Computed values for films that contain ruthenium: density of states near the Fermi level and work function

The table lists the density of states near the Fermi level and work function of 7 films that contain ruthenium. All values were calculated with PW91 in SIESTA 5.4.2. The crystal structures were relaxed beforehand with PBEsol. This is a different method.

| crystal | crystal structure | film | DOS within 0.2 eV of the Fermi level (states/eV per atom) | work function (eV) |
|---|---|---|---|---|
| Sr2HfRuO6(100) | I4/m | 11.2 Å | 0.209 | 4.045 |
| CoNi2RuSi4(010) | – | 12 Å, Ru at the surface | 0.367 | 3.986 |
| TiGaNiRu(110) | P4mm | 6.5 Å | 0.491 | 4.371 |
| BaSrRuO4(100) | I4mm | 3.9 Å | 0.699 | 2.350 |
| TaNb2Ru9(0001) | P-3m1 | 20.0 Å | 1.081 | 4.423 |
| Al2CoRu(110) | P4/mmm | 4.1 Å | 1.409 | 4.546 |
| IrRu(11-20) | WC type | 5.4 Å | 1.583 | 4.530 |

The density of states near the Fermi level ranges from 0.209 states/eV per atom for Sr2HfRuO6(100) to 1.583 states/eV per atom for IrRu(11-20). On the whole, the density of states near the Fermi level is higher in crystals whose work function is larger. The trend is not without exceptions. Against this tendency, the density of states near the Fermi level of Sr2HfRuO6(100) (0.209 states/eV per atom) is lower than that of BaSrRuO4(100) (0.699 states/eV per atom), although Sr2HfRuO6(100) has a larger work function (4.045 eV against 2.350 eV). Compare TiGaNiRu(110) and TaNb2Ru9(0001). Their work function is close (4.371 eV, 4.423 eV). Their density of states near the Fermi level clearly differs (0.491 states/eV per atom, 1.081 states/eV per atom).